Collected here are the maximum atomic spin moment, substitution energy and maximum gap near the Fermi level of 8 point defects in crystals that contain nitrogen, as obtained from PBE calculations in VASP.

| crystal | crystal structure | defect | max. spin moment of an atom (μB) | substitution energy (eV) | max. gap near the Fermi level (eV) |
|---|---|---|---|---|---|
| YSc2In2N5 | R-3m | Pb-doped, cell of 30 atoms | 0.2 | 2.285 | 0.6 |
| Mg4Si3SnN8 | C2 | Ga-doped, cell of 32 atoms | 0.1 | 3.599 | 2.5 |
| BaSrCa2N2Cl2 | R3m | S-doped, cell of 32 atoms | 0.2 | 1.516 | 1.8 |
| Si3Ge3N8 | Imm2 | Al-doped, cell of 28 atoms | 0.1 | 0.930 | 2.0 |
| SiGeN2O | P2_1 | Sb-doped, cell of 30 atoms | 0.2 | 3.025 | 1.5 |
| AlN | wurtzite | Ge-doped, −1.5% biaxial strain in the (0001) plane, cell of 36 atoms | 0.2 | 4.949 | 3.2 |
| Si3N4 | P6_3/m | Se-doped, cell of 28 atoms | 0.0 | 6.734 | 1.7 |
| Sc3InN4 | Pmm2 | Mn-doped, +2% biaxial strain in the (001) plane, cell of 32 atoms | 3.5 | 3.769 | 0.6 |

Within this set, the substitution energy and the maximum atomic spin moment do not follow each other in any clear way. Of all the entries, Se-doped Si3N4 reaches the highest substitution energy and Al-doped Si3Ge3N8 the lowest substitution energy, at 6.734 eV and 0.930 eV respectively.

The defects are neutral, and their energies are for atoms exchanged with the pure elements.